For this report, the maximum atomic spin moment and maximum shift of a host atom of 9 point defects in crystals that contain phosphorus were calculated with PBEsol using VASP, and the results are collected in the following table.

| crystal | crystal structure | defect | max. spin moment of an atom (μB) | max. shift of a host atom (Å) |
|---|---|---|---|---|
| Al4In2P5N | Cm | P-on-Al antisite (site 3 of 4), cell of 24 atoms | 0.00 | 0.124 |
| Al2InBP4 | Cm | P vacancy (site 3 of 4), cell of 31 atoms | 0.12 | 0.694 |
| Al2PN | P3m1 | P vacancy, −2% biaxial strain in the (0001) plane, cell of 35 atoms | 0.11 | 0.332 |
| AlGa4InP6 | Cm | Ga-on-P antisite (site 2 of 6), cell of 24 atoms | 0.01 | 0.164 |
| OsP2 | Pnnm | Os-on-P antisite, cell of 24 atoms | 0.51 | 0.165 |
| AlInP2 | P-4m2 | P vacancy (next to 4 Al), cell of 31 atoms | 0.04 | 0.195 |
| Fe2P | P-62m | P vacancy (site 1 of 2), cell of 26 atoms | 2.34 | 0.651 |
| SrCo2P2 | I4/mmm | Co vacancy, cell of 24 atoms | 0.28 | 0.184 |
| Eu2Ag2AsP | P-6m2 | Ag vacancy (next to 3 P), cell of 23 atoms | 6.55 | 0.104 |

In this table, the maximum atomic spin moment and the maximum shift of a host atom do not seem to be related in any clear way. The two ends of the range of maximum atomic spin moment are the Ag vacancy in Eu2Ag2AsP, with the largest maximum atomic spin moment of 6.55 μB, and the P-on-Al antisite in Al4In2P5N, with the smallest maximum atomic spin moment of 0.00 μB.